rev-vdW-DF2 calculations in VASP supplied the volume per atom and density of the 8 crystals of three elements in the following table. The mean atomic mass is not a calculated result. It follows directly from the chemical formula.

| crystal | volume per atom (Å³) | density (g/cm³) | mean atomic mass (u) |
|---|---|---|---|
| B6PN5 (P-6m2) | 10.235 | 2.243 | 13.8 |
| ScHO2 (Cmc2_1) | 10.581 | 3.059 | 19.5 |
| Na4BrCl3 (Pm-3m) | 23.100 | 2.500 | 34.8 |
| SiSn2S4 (P2_1/c) | 24.129 | 3.871 | 56.2 |
| ReTe2Cl12 (P-1) | 26.746 | 3.588 | 57.8 |
| LiBiO2 (P4mm) | 14.117 | 7.291 | 62.0 |
| ReMoS4 (P-3m1) | 17.612 | 6.449 | 68.4 |
| Ga2Te2Se (R-3m) | 25.040 | 6.282 | 94.7 |

The density and the mean atomic mass broadly go together: crystals whose density is higher mostly have a higher mean atomic mass. A departure from this is found for LiBiO2 and Ga2Te2Se. Although the density of LiBiO2 is higher (7.291 g/cm³ versus 6.282 g/cm³), its mean atomic mass is lower (62.0 u versus 94.7 u). The volume per atom of Ga2Te2Se is 25.040 Å³, while that of LiBiO2 is 14.117 Å³. This difference outweighs the heavier atoms of Ga2Te2Se and makes it the less dense crystal. The highest density belongs to LiBiO2 (7.291 g/cm³) and the lowest to B6PN5 (2.243 g/cm³).